### Crystals that contain aluminium: calculated volume per atom and formation energy

Calculations with PBE+D3(BJ) in VASP were carried out for 12 crystals that contain aluminium, and the resulting volume per atom and formation energy are collected below. The column of mean atomic mass is derived from the chemical formula alone.

```
crystal         structure  volume per atom (Å³)  formation energy (eV/atom)  mean atomic mass (u)
Al4In4Te2Se3S3       P3m1                 26.82                     -0.5047                 72.22
AlGa3Ag4Se4O4         R3m                 16.87                     -0.6246                 65.47
NbAlAs2Cl2           P2/m                 20.09                     -0.4896                 56.77
AlGaCl6                C2                 22.82                     -1.4157                 38.68
AlCuS2              I-42d                 18.10                     -0.8761                 38.66
AlGa3B2P6           P-6m2                 17.75                      0.3206                 36.97
Al3GaB4As4N4        P-6m2                 15.14                     -0.0887                 34.35
AlGa3O6                R3                  9.58                     -2.1977                 33.21
AlInB6P4N4             Pm                 12.91                     -0.1104                 24.16
Al2GaBN4             Amm2                 13.24                     -0.4970                 23.82
Al3B5P4N4              Cm                 11.68                     -0.3697                 19.68
Al2B4P3N3              Cm                 12.73                     -0.3395                 19.35
```

Crystals with a higher mean atomic mass tend to have a larger volume per atom as well, though not without exceptions. An exception is seen for AlGa3Ag4Se4O4 and AlGaCl6: AlGa3Ag4Se4O4 has the higher mean atomic mass of the two (65.47 u against 38.68 u), yet its volume per atom is smaller (16.87 Å³ against 22.82 Å³). Likewise, the tendency is not followed by AlGa3O6 and Al2GaBN4. A higher mean atomic mass is found for AlGa3O6 than for Al2GaBN4 (33.21 u and 23.82 u, respectively), while the volume per atom of AlGa3O6, at 9.58 Å³, is smaller than that of Al2GaBN4, at 13.24 Å³. At the ends of the range of the volume per atom stand Al4In4Te2Se3S3 (26.82 Å³) and AlGa3O6 (9.58 Å³). If the table is divided, the 5 crystals that contain nitrogen give a mean volume per atom of 13.14 Å³, and the others give 18.86 Å³.